### Calculated band gap, ionisation energy and electron affinity of films that contain nitrogen

Using SIESTA at the vdW-DF2 level, we obtained the band gap, ionisation energy and electron affinity of 8 films that contain nitrogen, as listed below. All calculations were performed on structures relaxed beforehand with PBE.

```
crystal,crystal structure,film,band gap (eV),ionisation energy (eV),electron affinity (eV)
BN(10-10),wurtzite,6.6 Å,4.4,6.0,1.5
MgSiN2(010),Pna2_1,16.2 Å,3.1,5.6,2.6
Ga2PN(11-20),P3m1,7.1 Å,1.0,5.6,4.6
B2PN(11-20),R3m,7.3 Å,0.6,5.4,4.8
ZnGeN2(11-20),R3m,4.8 Å,0.5,5.9,5.4
ScInN2(010),C2/m,6.5 Å,0.4,4.5,4.2
Sc5GaN6(100),C2/m,20.3 Å,0.3,3.7,3.4
MgSnN2(11-20),P3m1,8.6 Å,0.2,5.3,5.0
```

At 6.0 eV, the ionisation energy of BN(10-10) is the highest in the table. That of Sc5GaN6(100), 3.7 eV, is the lowest. With few exceptions, the band gap is larger where the ionisation energy is higher. One departure from this trend involves ZnGeN2(11-20) and MgSiN2(010): although the ionisation energy of ZnGeN2(11-20) is higher (5.9 eV versus 5.6 eV), its band gap, 0.5 eV, is smaller than that of MgSiN2(010), 3.1 eV.